Maximum gap near the Fermi level and distance to the site's neighbours of lead-doped crystals that contain nitrogen

We begin with a table of 8 lead-doped crystals that contain nitrogen and their maximum gap near the Fermi level and distance to the site's neighbours. The values come from calculations with r2SCAN+rVV10, carried out in the unnamed plane-wave code.

```
crystal   crystal structure                      defect  max. gap near the Fermi level (eV)  mean distance to neighbours (Å)
YScGaN3                P3m1  Pb-doped, cell of 24 atoms                               0.291                           2.3811
ScAlInN3              P-3m1  Pb-doped, cell of 48 atoms                               0.534                           2.3511
GaIn5N6                P31m  Pb-doped, cell of 36 atoms                               0.354                           2.2609
BN                 P6_3/mmc  Pb-doped, cell of 48 atoms                               3.340                           2.2270
Zn2GaNO2             Cmc2_1  Pb-doped, cell of 36 atoms                               0.589                           2.2120
AlGa5N6                P3m1  Pb-doped, cell of 48 atoms                               1.622                           2.2008
GaN             zinc blende  Pb-doped, cell of 54 atoms                               1.629                           2.1932
AlBN2                Pmc2_1  Pb-doped, cell of 32 atoms                               2.013                           2.1739
```

The maximum gap near the Fermi level of Pb-doped BN, 3.340 eV, is the largest in the table, while that of Pb-doped YScGaN3, 0.291 eV, is the smallest. Crystals with a larger maximum gap near the Fermi level tend to have a smaller distance to the site's neighbours. An exception is Pb-doped BN. Its maximum gap near the Fermi level (3.340 eV) is larger than that of Pb-doped AlGa5N6 (1.622 eV), while its distance to the site's neighbours (2.2270 Å) is larger than that of Pb-doped AlGa5N6 (2.2008 Å). If we take the 5 crystals that contain gallium, their mean maximum gap near the Fermi level is 0.897 eV. For the remaining crystals it is 1.962 eV.